# A table of ionisation energy and band gap for films with (11-20) faces

Each row of the table below is one of 15 films with (11-20) faces. The columns give the ionisation energy and band gap, which we calculated with optB88-vdW in CP2K. All structures had been relaxed with r2SCAN before we ran the calculations described here.

| crystal | crystal structure | film | ionisation energy (eV) | band gap (eV) |
|---|---|---|---|---|
| TaSiC2(11-20) | R3m | 6.4 Å | 4.5 | 0.23 |
| Sr2Au2AsP(11-20) | P-6m2 | 4.4 Å | 3.9 | 0.65 |
| Cs2O(11-20) | R-3m | 8.2 Å | 2.4 | 0.69 |
| BaAgAs(11-20) | P6_3/mmc | 4.5 Å | 3.6 | 0.74 |
| SnPb4Te5(11-20) | R-3m | 9.1 Å | 4.8 | 0.82 |
| SrBi2O6(11-20) | P-31m | 5.6 Å | 7.4 | 0.92 |
| GaInAs2(11-20) | R3m | 8.3 Å | 5.1 | 0.94 |
| Al4PN3(11-20) | P3m1 | 8.2 Å | 4.7 | 1.12 |
| Pb2TeS(11-20) | R-3m | 8.7 Å | 4.7 | 1.15 |
| CdSnAs2(11-20) | R-3m | 4.0 Å | 5.3 | 1.26 |
| Al3In2P5(11-20) | R3m | 8.0 Å | 5.7 | 1.51 |
| ZnCd4Te5(11-20) | R3m | 9.1 Å | 5.4 | 1.55 |
| NaSbO3(11-20) | R-3 | 8.0 Å | 7.2 | 1.94 |
| ZnHgSeS(11-20) | P3m1 | 4.1 Å | 6.2 | 2.04 |
| Al2GaAsP2(11-20) | P3m1 | 3.9 Å | 6.0 | 2.14 |

The band gap was largest for Al2GaAsP2(11-20) at 2.14 eV and smallest for TaSiC2(11-20) at 0.23 eV. When we sorted the crystals by ionisation energy, the band gap mostly rose along with it: where the ionisation energy was higher, the band gap was usually larger too. The trend breaks for SrBi2O6(11-20) and ZnCd4Te5(11-20). Although the ionisation energy of SrBi2O6(11-20) is higher (7.4 eV, compared with 5.4 eV for ZnCd4Te5(11-20)), the band gap of SrBi2O6(11-20) is smaller (0.92 eV, compared with 1.55 eV). The mean band gap was 1.59 eV for the 3 crystals that contain aluminium and 1.08 eV for all the others.